**Table of formation energy and density of states near the Fermi level for crystals of space group I4/mmm that contain indium**

This data set lists the formation energy and density of states near the Fermi level of 11 crystals of space group I4/mmm that contain indium. All values were calculated with PBEsol in GPAW 26.7.0.

```
crystal    formation energy (eV/atom)  DOS within 0.2 eV of the Fermi level (states/eV per atom)
InCo2Ni                        0.1206                                                       1.30
Al2In                          0.1072                                                       0.44
In3Ag                          0.0454                                                       0.41
Na3In                         -0.0453                                                       0.55
In3Pd                         -0.1169                                                       0.40
Al3InAs4                      -0.1570                                                       0.48
BaIn4                         -0.4095                                                       0.26
InCd2PO2                      -0.5118                                                       0.11
CaIn                          -0.5171                                                       0.41
InCd2AsO2                     -0.5729                                                       0.12
InCd2SbO2                     -0.5897                                                       0.14
```

In most cases, the entries with a higher density of states near the Fermi level are also those with a higher formation energy. The trend does not hold for Al3InAs4 and In3Ag. Although Al3InAs4 has the higher density of states near the Fermi level of the two (0.48 states/eV per atom versus 0.41 states/eV per atom), its formation energy of -0.1570 eV/atom is lower than that of In3Ag (0.0454 eV/atom). Averaged over the 3 entries that contain cadmium, the formation energy is -0.5581 eV/atom, compared with -0.1216 eV/atom for the rest.